Calculations with r2SCAN in VASP 6.6.1 give the band gap and lattice parameter a for the 6 crystals of space group P-43m that contain sulfur in the table below. We include the mean atomic mass for reference. It comes from the chemical formula, not from the calculations.

| crystal | mean atomic mass (u) | band gap (eV) | a (Å) |
|---|---|---|---|
| Hg4Se3S | 133.9 | 0.000 | 6.13 |
| Hg4TeS3 | 128.3 | 0.000 | 6.10 |
| Cd4Se3S | 89.8 | 1.119 | 6.07 |
| Zn4Se3S | 66.3 | 2.024 | 5.59 |
| Cu3BiS4 | 66.0 | 0.000 | 5.45 |
| ZnCu3S4 | 48.0 | 0.000 | 5.22 |

The lattice parameter a ranges from 5.22 Å for ZnCu3S4 up to 6.13 Å for Hg4Se3S. Every crystal stands at the same place whether we sort by mean atomic mass or by lattice parameter a.

Of the crystals in the table, 3 contain selenium. Their mean lattice parameter a is 5.93 Å, while that of the others is 5.59 Å. The series Zn4Se3S 5.59 Å, Cd4Se3S 6.07 Å, Hg4Se3S 6.13 Å differs in one element only, taken from successive rows of one group. The lattice parameter a rises at every step.